Listed below are the calculated mean nearest-neighbour distance, density, Debye temperature and shear modulus of 9 crystals that contain nickel. The calculations were done with SevenNet-0 in SevenNet 0.13.0.

| crystal | structure | mean nearest-neighbour distance (Å) | density (g/cm³) | elastic Debye temperature (K) | shear modulus (GPa) |
|---|---|---|---|---|---|
| NiAgPd4Sn2 | Pmmm | 2.80 | 10.51 | 225.78 | 30.5 |
| TaV2Co6Ni3 | R-3m | 2.46 | 9.84 | 373.80 | 61.9 |
| MnFe2Ni5 | Pmmm | 2.45 | 8.52 | 364.73 | 50.8 |
| CeNiAs | P6_3/mmc | 2.61 | 7.83 | 231.73 | 26.8 |
| ZnInNiSb | P3m1 | 2.59 | 7.62 | 164.66 | 13.2 |
| FeNiSiGe | P2_1 | 2.35 | 7.49 | 345.33 | 41.4 |
| CoNiAsP | P-3m1 | 2.32 | 7.08 | 301.43 | 31.4 |
| Ni2IrSi6 | P-3m1 | 2.35 | 6.26 | 166.05 | 8.8 |
| NiCu5O8 | R-3m | 1.94 | 5.83 | 295.59 | 21.0 |

- The highest shear modulus in the table belongs to TaV2Co6Ni3, with 61.9 GPa, and the lowest shear modulus to Ni2IrSi6, with 8.8 GPa.
- Looking down the table, one sees that the shear modulus mostly follows the Debye temperature: crystals with a higher Debye temperature usually have a higher shear modulus.
- NiCu5O8 is an exception to this trend: its Debye temperature is higher than that of NiAgPd4Sn2 (295.59 K against 225.78 K), yet its shear modulus is lower (21.0 GPa against 30.5 GPa).